For this table I ran GPAW with HSE06@PBE on 8 sheets that contain hafnium and took their band gap, electron affinity and ionisation energy from the output. The crystal structures I started from were relaxed with PBE+D3(BJ).

| crystal | form | band gap (eV) | electron affinity (eV) | ionisation energy (eV) |
|---|---|---|---|---|
| HfPt2Se6 | 2 layers | 1.05 | 4.5 | 5.57 |
| HfSe2 | 5 layers | 1.13 | 4.8 | 5.89 |
| Hf3SeS5 | 2 layers | 1.74 | 4.8 | 6.54 |
| Zr3HfSe8 | 3 layers | 1.05 | 4.9 | 5.91 |
| HfS2 | 5 layers | 1.91 | 4.9 | 6.78 |
| HfSnSe4 | single layer | 1.32 | 4.9 | 6.22 |
| ZrHfS4 | 4 layers | 1.89 | 5.0 | 6.84 |
| HfSn2SeS5 | single layer | 1.40 | 5.3 | 6.66 |

Of all the crystals here, HfSn2SeS5 has the largest electron affinity, 5.3 eV, and HfPt2Se6 the smallest electron affinity, 4.5 eV. As far as I can see, electron affinity and ionisation energy tend to rise together here. Zr3HfSe8 and Hf3SeS5 don't fit the trend. Although Zr3HfSe8 has the larger electron affinity (4.9 eV versus 4.8 eV), its ionisation energy is lower: 5.91 eV against 6.54 eV. If I take only the 4 crystals that contain sulfur, the electron affinity averages 5.0 eV. The others average 4.8 eV.